Results for films that contain cadmium: electron affinity, ionisation energy and minimum direct gap

Listed below are 12 films that contain cadmium together with their electron affinity, ionisation energy and minimum direct gap. Each value is the result of a PBE calculation performed in GPAW 26.7.0. The geometries were taken from an earlier relaxation carried out with PBEsol.

| crystal | crystal structure | film | electron affinity (eV) | ionisation energy (eV) | minimum direct gap (eV) |
|---|---|---|---|---|---|
| CdBiBrO2(010) | P2_1/m | 6.3 Å | 2.909 | 5.83 | 2.97 |
| Zn2CdSe3(10-10) | P6_3mc | 3.5 Å | 3.283 | 5.45 | 2.16 |
| Cd2HgTe2Se(11-20) | P3m1 | 4.5 Å | 3.309 | 5.22 | 1.91 |
| BeCdSeS(11-20) | R3m | 3.9 Å | 3.428 | 6.25 | 2.82 |
| Cd2TeSe(11-20) | P3m1 | 4.4 Å | 3.471 | 5.67 | 2.19 |
| ZnCdSe2(11-20) | R3m | 4.1 Å | 3.621 | 5.74 | 2.12 |
| CdHgSeS(11-20) | R3m | 4.2 Å | 3.824 | 5.54 | 1.71 |
| ZnCdHgTe3(100) | Imm2 | 9.0 Å | 3.880 | 5.05 | 1.17 |
| MgCdSe2(11-20) | R-3m | 3.9 Å | 4.053 | 5.32 | 1.27 |
| CdS(11-20) | wurtzite | 10.3 Å | 4.260 | 6.05 | 1.79 |
| CdSe(10-10) | wurtzite | 7.4 Å | 4.297 | 5.65 | 1.36 |
| Cd3Se2S(10-10) | – | 11 Å, S at the surface | 4.560 | 5.90 | 1.34 |

In general, the minimum direct gap is smaller where the electron affinity is larger, with some exceptions. Not every pair follows the trend, however. CdSe(10-10) has a larger electron affinity than ZnCdHgTe3(100), with 4.297 eV compared with 3.880 eV, but its minimum direct gap of 1.36 eV is larger than the 1.17 eV of ZnCdHgTe3(100). At the two ends of the range in electron affinity are CdBiBrO2(010), with 2.909 eV, and Cd3Se2S(10-10), with 4.560 eV.